Minimum direct gap and electron affinity of films with (010) faces that contain oxygen

The 10 films with (010) faces that contain oxygen in the following table were each treated with LDA in CP2K, and the table shows the calculated minimum direct gap and electron affinity. Each crystal structure was first relaxed with PBEsol, and the calculations were then performed on the relaxed structures.

```json
[
  {"crystal": "Mg2ZnO3(010)", "crystal structure": "Immm", "film": "4.2 Å", "minimum direct gap (eV)": 2.24, "electron affinity (eV)": 3.087},
  {"crystal": "Cd2SnO4(010)", "crystal structure": "Pbam", "film": "10.0 Å", "minimum direct gap (eV)": 0.62, "electron affinity (eV)": 5.707},
  {"crystal": "V2O5(010)", "crystal structure": "Pmmn", "film": "17.3 Å", "minimum direct gap (eV)": 1.37, "electron affinity (eV)": 6.010},
  {"crystal": "Ti2N2O(010)", "crystal structure": "Cmc2_1", "film": "6.0 Å", "minimum direct gap (eV)": 2.18, "electron affinity (eV)": 2.892},
  {"crystal": "Mg4ZnO5(010)", "crystal structure": "Immm", "film": "6.3 Å", "minimum direct gap (eV)": 2.61, "electron affinity (eV)": 2.590},
  {"crystal": "La2ScInO6(010)", "crystal structure": "P2_1/c", "film": "8.5 Å", "minimum direct gap (eV)": 2.56, "electron affinity (eV)": 3.417},
  {"crystal": "TiO2(010)", "crystal structure": "Pbca", "film": "13.8 Å", "minimum direct gap (eV)": 2.20, "electron affinity (eV)": 5.854},
  {"crystal": "Si2N2O(010)", "crystal structure": "Cmc2_1", "film": "11.0 Å", "minimum direct gap (eV)": 3.42, "electron affinity (eV)": 3.609},
  {"crystal": "ZrO2(010)", "crystal structure": "P2_1/c", "film": "10.4 Å", "minimum direct gap (eV)": 2.15, "electron affinity (eV)": 1.771},
  {"crystal": "ZrTiO4(010)", "crystal structure": "Pc", "film": "14.9 Å", "minimum direct gap (eV)": 2.90, "electron affinity (eV)": 4.613}
]
```

Knowing the electron affinity of a crystal in this table tells us little about its minimum direct gap.